Band gap, mean nearest-neighbour distance and formation energy across a set of crystals that contain tantalum

For 13 crystals that contain tantalum, we calculated the band gap, mean nearest-neighbour distance and formation energy with r2SCAN+D3(BJ)-ATM, running the unnamed code. Here is what came out.

```
crystal    structure  band gap (eV)  mean nearest-neighbour distance (Å)  formation energy (eV/atom)
Ba3Ta2O8        R-3m           5.25                               2.0284                       -3.26
LiTaO3           R3c           4.39                               1.9326                       -2.97
ScHfTaO6      P4_2nm           4.00                               2.0102                       -3.59
LaTaSi2O8      I-4m2           3.44                               1.7365                       -3.11
Y2TaNbO8          P1           3.20                               2.0265                       -3.45
Ba2TaBiO6       C2/m           2.82                               2.1669                       -2.81
Sc2TaNbO8       Cmmm           2.73                               1.9914                       -3.39
TaCu3S4        P-43m           2.09                               2.3208                       -0.76
TaBiBr8         P2/m           0.75                               2.5769                       -1.07
TaW2CN2           Cm           0.00                               2.1808                       -0.65
TaReTeS3        P3m1           0.00                               2.4780                       -0.71
TaC        rock salt           0.00                               2.2271                       -0.75
HfTaSeS3        P3m1           0.00                               2.5244                       -1.46
```

Where the band gap is larger, the mean nearest-neighbour distance is usually smaller. A case that breaks the pattern is Ba3Ta2O8 next to LaTaSi2O8. Its band gap is larger, 5.25 eV compared with 3.44 eV, and still its mean nearest-neighbour distance is larger, 2.0284 Å compared with 1.7365 Å. Likewise, TaBiBr8 has a larger band gap than TaW2CN2 (0.75 eV and 0.00 eV), while its mean nearest-neighbour distance is larger, with 2.5769 Å for TaBiBr8 and 2.1808 Å for TaW2CN2. Of the crystals in the table, TaBiBr8 has the largest mean nearest-neighbour distance, at 2.5769 Å, and LaTaSi2O8 the smallest, at 1.7365 Å. Whether all of these crystals can be made is not something these calculations tell us, and some are known only on paper.